# Calculated substitution energy, distance to the site's neighbours and gap between filled and empty levels of selenium-doped crystals that contain oxygen

For 14 selenium-doped crystals that contain oxygen, the table gives the substitution energy, distance to the site's neighbours and gap between filled and empty levels as PBEsol calculations in the unnamed plane-wave code yield them.

```
crystal    crystal structure                      defect  substitution energy (eV)  mean distance to neighbours (Å)  gap between filled and empty levels (eV)
Sr3Ti2O7              I4/mmm  Se-doped, cell of 48 atoms                     5.295                           2.4027                                       1.3
NbGaO4                  C2/m  Se-doped, cell of 36 atoms                     4.956                           2.3656                                       2.0
InCuO2                  R-3m  Se-doped, cell of 28 atoms                     3.155                           2.1062                                       0.4
LiNbO3                   R-3  Se-doped, cell of 40 atoms                     4.314                           2.5339                                       2.5
Ta2O5                   Cmmm  Se-doped, cell of 42 atoms                     4.678                           2.5890                                       1.5
SbO2                    C2/c  Se-doped, cell of 36 atoms                     3.671                           1.8960                                       0.0
Ca2SiO4               I4/mmm  Se-doped, cell of 35 atoms                     7.502                           2.3091                                       3.8
Ti4Bi2O11               C2/m  Se-doped, cell of 34 atoms                     5.062                           2.4634                                       2.0
Sc2O3                   C2/m  Se-doped, cell of 45 atoms                     5.496                           2.5017                                       2.5
BaScIO2                 Cmcm  Se-doped, cell of 30 atoms                     2.347                           3.9416                                       0.1
MgZn3O4                 P3m1  Se-doped, cell of 32 atoms                     3.189                           2.3420                                       0.3
TiO2                    Pnma  Se-doped, cell of 24 atoms                     4.659                           2.4605                                       1.4
CaV2O6                  C2/m  Se-doped, cell of 54 atoms                     3.271                           2.1886                                       1.7
ScVO4               I4_1/amd  Se-doped, cell of 36 atoms                     4.737                           2.1888                                       1.7
```

At the top of the range in distance to the site's neighbours stands Se-doped BaScIO2 with 3.9416 Å. At the bottom stands Se-doped SbO2 with 1.8960 Å. In this set, the gap between filled and empty levels does not follow the distance to the site's neighbours in any recognizable way. A mean distance to the site's neighbours of 2.8774 Å characterizes the 3 crystals that contain scandium, while the remaining crystals average 2.3325 Å. The calculations treat the defects as neutral and take the pure elements as the source and sink of exchanged atoms.